This table lists the maximum shift of a host atom and gap between filled and empty levels of 11 point defects in crystals that contain selenium. The values were calculated with r2SCAN in VASP 6.6.1.

```
crystal,crystal structure,defect,max. shift of a host atom (Å),gap between filled and empty levels (eV)
Sb4Te3Se3,–,"Sb vacancy (site 1 of 4), sheet, cell of 19 atoms",2.461,0.0
Cd6TeSe5,Cm,"Se vacancy (site 5 of 5), cell of 23 atoms",1.224,1.1
Hg2SeS,P-4m2,"Se-on-S antisite, cell of 32 atoms",0.089,0.0
RuSe2,Pa-3,"Ru-on-Se antisite, cell of 24 atoms",0.057,0.3
Cd3HgSeS3,P3m1,"Cd interstitial, cell of 33 atoms",2.725,0.3
MgZn3Se2S2,P3m1,"Zn-on-Mg antisite, cell of 32 atoms",0.073,2.1
SnPb4Se3S2,R-3m,"Pb vacancy (site 2 of 2), cell of 29 atoms",0.287,0.0
Ge3Sb2Te3Se3,Cm,"Sb vacancy (6-fold site), cell of 32 atoms",0.430,0.0
Cd2SeS,P3m1,"S-on-Cd antisite (next to 4 S), cell of 32 atoms",0.117,0.9
Be4TeSe3,P-43m,"Se interstitial, cell of 33 atoms",1.103,2.2
Ge2TeSe,Cm,"Se-on-Te antisite (site 1 of 3), cell of 36 atoms",0.124,0.4
```

Knowing the gap between filled and empty levels of a crystal in this table does not help much to guess its maximum shift of a host atom.